The table below lists the mean nearest-neighbour distance and band gap of 12 films that contain lead, all calculated with rev-vdW-DF2 in VASP.

| crystal | film | mean nearest-neighbour distance (Å) | band gap (eV) |
|---|---|---|---|
| HgSn2PbS4(110) | 12 Å, Hg at the surface | 2.7625 | 0.000 |
| PbCl2(001) | 9 Å, Cl at the surface | 2.8322 | 3.331 |
| Pb2BrCl3(001) | 9 Å, Br at the surface | 2.8733 | 3.080 |
| PbSe(110) | 13 Å, Pb at the surface | 2.9085 | 0.826 |
| GePb2Se3(110) | 13 Å, Ge at the surface | 2.8236 | 0.502 |
| GePbTe2(100) | 12 Å, Pb at the surface | 2.9660 | 0.428 |
| PbSnS2(110) | 12 Å, Pb at the surface | 2.6817 | 1.006 |
| SnPb2Se3(110) | 13 Å, Sn at the surface | 2.8809 | 0.735 |
| MgSn2PbS4(110) | 12 Å, Mg at the surface | 2.6098 | 1.052 |
| CdSn2PbS4(110) | 12 Å, Cd at the surface | 2.6553 | 0.000 |
| CdPb2Se3(110) | 13 Å, Cd at the surface | 2.8200 | 0.195 |
| Pb2Cl3F(001) | 9 Å, F at the surface | 2.6165 | 3.819 |

GePbTe2(100) tops the list for mean nearest-neighbour distance with 2.9660 Å, while MgSn2PbS4(110) comes last with 2.6098 Å. Knowing the band gap of a crystal here says little about its mean nearest-neighbour distance.